**Comparing ionisation energy, electron affinity, minimum direct gap and surface energy relative to the bulk and H2 across films that contain silicon**

I calculated the ionisation energy, electron affinity, minimum direct gap and surface energy relative to the bulk and H2 of 10 films that contain silicon with PBE. The program used was VASP. The results are collected in the table.

```
crystal         crystal structure              film  ionisation energy (eV)  electron affinity (eV)  minimum direct gap (eV)  surface energy against bulk and H2 (J/m²)
SiC(10-10)               wurtzite   5.4 Å, H-capped                    5.06                   1.624                     3.48                                      −0.05
Si3Sn(10-10)                P-3m1  14.0 Å, H-capped                    4.18                   3.990                     0.26                                       0.06
Si3Ge(010)                     Cc  10.1 Å, H-capped                    4.23                   3.955                     0.27                                       0.11
Si2GeSn(11-20)                R3m   6.2 Å, H-capped                    4.78                   3.360                     1.42                                       0.13
Si2Sn(11-20)                 P3m1   6.2 Å, H-capped                    4.81                   3.338                     1.48                                       0.14
Si2Ge(001)                   C2/c  12.9 Å, H-capped                    4.47                   3.758                     0.76                                       0.15
SiGe(11-20)                  P3m1   6.0 Å, H-capped                    4.76                   3.247                     1.51                                       0.20
SiGe3(11-20)                 P3m1   4.0 Å, H-capped                    5.46                   2.872                     2.94                                       0.25
Si2Ge3Sn(100)              Pmn2_1   6.2 Å, H-capped                    4.75                   3.339                     1.51                                       0.25
SiSn(0001)                  P-6m2   7.0 Å, H-capped                    4.56                   4.145                     0.42                                       0.40
```

SiSn(0001) has a surface energy relative to the bulk and H2 of 0.40 J/m². This is the highest surface energy relative to the bulk and H2 in the table. SiC(10-10) has the lowest surface energy relative to the bulk and H2, at −0.05 J/m². In this table, the minimum direct gap and the surface energy relative to the bulk and H2 are not clearly related.